The table lists density of states near the Fermi level, mean nearest-neighbour distance and density for 15 crystals of space group P-3m1, all calculated with AM05 in VASP 6.6.1.

| crystal | DOS within 0.2 eV of the Fermi level (states/eV per atom) | mean nearest-neighbour distance (Å) | density (g/cm³) |
|---|---|---|---|
| Ga3Cu2 | 0.38 | 2.466 | 7.524 |
| HfMo2N3 | 0.49 | 2.156 | 11.111 |
| SrCd2Sb2 | 0.02 | 2.969 | 6.156 |
| HfMo2C3 | 0.51 | 2.184 | 10.546 |
| CrMoN2 | 0.65 | 2.049 | 8.288 |
| HfTa2N3 | 0.35 | 2.198 | 15.086 |
| WMoN2 | 0.43 | 2.162 | 13.008 |
| HfV2C3 | 0.38 | 2.120 | 8.903 |
| MgCu2SnS4 | 0.57 | 2.222 | 3.699 |
| HfW2N3 | 0.40 | 2.155 | 15.759 |
| Zr2HfC3 | 0.15 | 2.317 | 8.778 |
| HfRu2N3 | 0.60 | 2.134 | 11.817 |
| Sc3Ge2Cl | 0.31 | 2.682 | 4.253 |
| HfTa2C3 | 0.27 | 2.234 | 14.148 |
| HfNb2C3 | 0.30 | 2.245 | 9.691 |

Crystals with a higher density of states near the Fermi level mostly have a smaller mean nearest-neighbour distance, though not without exceptions. Against the trend, the mean nearest-neighbour distance of MgCu2SnS4 (2.222 Å) is larger than that of HfV2C3 (2.120 Å), even though the density of states near the Fermi level of MgCu2SnS4 is higher, 0.57 states/eV per atom against 0.38 states/eV per atom. In Ga3Cu2 versus HfTa2C3 the tendency breaks down too. Although Ga3Cu2 has the higher density of states near the Fermi level, at 0.38 states/eV per atom against 0.27 states/eV per atom, the mean nearest-neighbour distance of Ga3Cu2 (2.466 Å) is larger than that of HfTa2C3 (2.234 Å). The 4 crystals that contain molybdenum have a mean density of states near the Fermi level of 0.52 states/eV per atom, the others one of 0.34 states/eV per atom. Replacing one element by the next heavier member of its group, as in HfV2C3 0.38 states/eV per atom, HfNb2C3 0.30 states/eV per atom, HfTa2C3 0.27 states/eV per atom, lowers the density of states near the Fermi level at every step. Looking at the density of states near the Fermi level alone, the range runs from 0.02 states/eV per atom for SrCd2Sb2 to 0.65 states/eV per atom for CrMoN2.